## Results for crystals that contain caesium: Young's modulus, Poisson's ratio and formation energy

The table lists the Young's modulus, Poisson's ratio and formation energy of 6 crystals that contain caesium, calculated with PET-MAD-S 1.6 in UPET.

| crystal | Young's modulus (GPa) | Poisson's ratio | formation energy (eV/atom) |
|---|---|---|---|
| Cs2IBr (P4/mmm) | 21.0 | 0.224 | -2.0158 |
| CsRbBr2 (R-3m) | 16.2 | 0.264 | -2.1129 |
| Cs4Pb4I9Br3 (Pm) | 16.0 | 0.301 | -1.4216 |
| Cs4LiAgBi2 (C2/m) | 14.8 | 0.295 | -0.4968 |
| CsBr (rock salt) | 14.0 | 0.279 | -2.1282 |
| CsBr (P6_3/mmc) | 8.0 | 0.343 | -2.0753 |

The Poisson's ratio ranges from 0.224 for Cs2IBr to 0.343 for CsBr (P6_3/mmc). The Poisson's ratio and the Young's modulus tend to move in opposite directions. Where the Poisson's ratio is higher, the Young's modulus is mostly lower. Compare Cs4Pb4I9Br3 and CsBr (rock salt). The Poisson's ratio is 0.301 for Cs4Pb4I9Br3 and 0.279 for CsBr (rock salt), and the Young's modulus is 16.0 GPa for Cs4Pb4I9Br3 and 14.0 GPa for CsBr (rock salt). The crystal with the higher Poisson's ratio thus has the higher Young's modulus, against the tendency.